Calculations with PBEsol, run in VASP 6.6.1, gave the effective hole mass, formation energy and band gap of 15 crystals of space group R3, which are listed in the table.

```
crystal      hole mass (mₑ)  formation energy (eV/atom)  band gap (eV)
Zn5CdSe4S2             0.29                      -0.669          1.156
InSnPS6                0.63                      -0.267          0.691
La2GaInO6              1.59                      -2.558          3.194
ZrHfCd2O6              2.19                      -2.569          2.493
Cd3SeS2                0.26                      -0.595          0.828
ScAlGa3InN6            0.55                      -0.815          1.816
Au6SbAsS6              0.59                      -0.091          1.023
Li2TaVO6               1.83                      -2.563          2.411
AlB5N6                 0.75                      -1.229          4.992
AlGa3S6                0.57                      -0.700          1.092
LiMn2FeO6              2.27                      -1.767          0.640
Pt4SbP7                0.21                      -0.668          0.681
MgZn3Cd2O6             0.40                      -1.509          0.607
NaLiTaNbS6             1.02                      -0.944          0.755
TiZn2SiO6              2.24                      -2.337          2.627
```

Across the table, the effective hole mass was generally smaller for crystals whose formation energy was higher. Comparing InSnPS6 with MgZn3Cd2O6 went against the tendency: the formation energy of InSnPS6 was higher (-0.267 eV/atom against -1.509 eV/atom), yet its effective hole mass was larger (0.63 mₑ against 0.40 mₑ). The highest formation energy in the table was found for Au6SbAsS6 (-0.091 eV/atom), the lowest formation energy for ZrHfCd2O6 (-2.569 eV/atom).

Band gaps calculated with PBEsol are usually smaller than measured ones. Whether all of these crystals can be made was not settled by these calculations. Some of them exist only on paper.